The table lists minimum direct gap and volume per atom for 8 crystals that contain tellurium. All values were calculated with WC in GPAW 26.7.0.

```
crystal,structure,minimum direct gap (eV),volume per atom (Å³)
TeO2,P4_12_12,2.994,14.4
Sr3TeO2,P-3m1,0.340,22.2
Zn2TeSe,P3m1,0.464,25.1
SrAg2Te2,P-3m1,0.794,28.0
Ca2MgTe3,P-3m1,2.398,29.4
GaAgTe2,I-42d,0.253,29.8
Cd2TeSe,P3m1,0.151,30.9
ZnCdHgTe3,Imm2,0.250,32.0
```

At the top of the range is ZnCdHgTe3, with the largest volume per atom: 32.0 Å³. At the bottom is TeO2, with 14.4 Å³. Crystals with a larger minimum direct gap mostly have a smaller volume per atom. The trend is not strict. Take Ca2MgTe3 and Sr3TeO2. Ca2MgTe3 has the larger minimum direct gap, 2.398 eV against 0.340 eV. But its volume per atom is larger, 29.4 Å³ against 22.2 Å³.